**On the band gaps of crystals of space group P-43m**

In the table that follows, 9 crystals of space group P-43m are listed together with their band gaps, as calculated with rev-vdW-DF2 in Quantum ESPRESSO. It should be borne in mind that the mean atomic mass is determined by the chemical formula alone and was not calculated.

| crystal | mean atomic mass (u) | band gap (eV) |
|---|---|---|
| Ga4O | 58.98 | 0.0 |
| GeBr4 | 78.45 | 1.9 |
| Ga4P | 61.97 | 0.0 |
| Ga4As | 70.76 | 0.0 |
| SnBr4 | 87.67 | 1.6 |
| ZrI4 | 119.76 | 2.3 |
| HfBr4 | 99.62 | 3.8 |
| SnI4 | 125.26 | 0.6 |
| Ga4N | 58.58 | 0.0 |

- Averaged over the 4 crystals that contain gallium, the band gap amounts to 0.0 eV. For the rest of the table the corresponding mean is 2.0 eV.
- A tendency is seen for the band gap to increase with the mean atomic mass: crystals with a higher mean atomic mass mostly show a larger band gap.
- An exception is provided by SnI4 and GeBr4. The mean atomic mass is higher for SnI4, at 125.26 u compared with 78.45 u, yet the band gap of SnI4 is smaller, at 0.6 eV compared with 1.9 eV.